Using the unnamed code with PBEsol, mean nearest-neighbour distance, density and density of states near the Fermi level were computed for 14 crystals that contain nitrogen, and these values make up the table below.

| crystal | structure | mean nearest-neighbour distance (Å) | density (g/cm³) | DOS within 0.2 eV of the Fermi level (states/eV per atom) |
|---|---|---|---|---|
| Ta2WMoN4 | Pmm2 | 2.187 | 14.059 | 0.38 |
| Zr2W3N5 | R-3m | 2.180 | 12.499 | 0.50 |
| Ta2RuCN2 | Pm | 2.021 | 12.418 | 0.50 |
| Hf3TiN4 | Pmmm | 2.202 | 12.114 | 0.34 |
| CrRu3N4 | P-6m2 | 2.033 | 9.357 | 0.66 |
| HfTiSnN3 | I4mm | 2.182 | 9.252 | 0.36 |
| Ni3N | P6_322 | 1.857 | 8.320 | 0.56 |
| Zr4NbN5 | R-3m | 2.251 | 7.613 | 0.36 |
| TiMoN2 | P6_3/mmc | 2.133 | 7.416 | 0.59 |
| NbV4N5 | R-3m | 2.055 | 6.868 | 0.75 |
| ZrTiN | P4/nmm | 2.117 | 6.248 | 0.81 |
| Sc3InN | Pm-3m | 2.391 | 5.086 | 0.46 |
| Ti2SiN | P6_3/mmc | 2.211 | 4.762 | 0.36 |
| Ti2AlN | P6_3/mmc | 2.250 | 4.411 | 0.46 |

Of all entries, Sc3InN shows the largest mean nearest-neighbour distance (2.391 Å), while Ni3N shows the smallest (1.857 Å). As a rule, though not without exceptions, a higher density of states near the Fermi level goes with a smaller mean nearest-neighbour distance in this table. Compare ZrTiN with Ni3N. With 0.81 states/eV per atom against 0.56 states/eV per atom, ZrTiN has the higher density of states near the Fermi level, and still its mean nearest-neighbour distance is larger: 2.117 Å against 1.857 Å.